Here we look at 6 crystals that contain antimony. Their formation energies, given in the table, come from calculations with r2SCAN carried out in GPAW 26.7.0. The mean atomic mass is fixed by the formula, so it is not among the calculated results.

\begin{tabular}{lrr}
\hline
crystal & formation energy (eV/atom) & mean atomic mass (u) \\
\hline
BiSbTe3 (C2/m) & -0.01 & 142.71 \\
Ga4Bi3Sb (P-43m) & -0.09 & 128.45 \\
Al5Ga3Sb8 (Cm) & -0.26 & 82.38 \\
TaSbO5 (Cmcm) & -2.06 & 54.67 \\
AgSbTeSe (I-4m2) & -0.08 & 109.05 \\
TiSb2 (I4/mcm) & -0.42 & 97.13 \\
\hline
\end{tabular}

Of all the crystals in the table, BiSbTe3 has the highest formation energy, -0.01 eV/atom, and TaSbO5 the lowest, -2.06 eV/atom. As a rule, though not without exceptions, a higher formation energy goes together with a higher mean atomic mass in this table. One exception is Al5Ga3Sb8 compared with TiSb2. Its formation energy of -0.26 eV/atom exceeds the -0.42 eV/atom of TiSb2, while its mean atomic mass of 82.38 u is lower than the 97.13 u of TiSb2.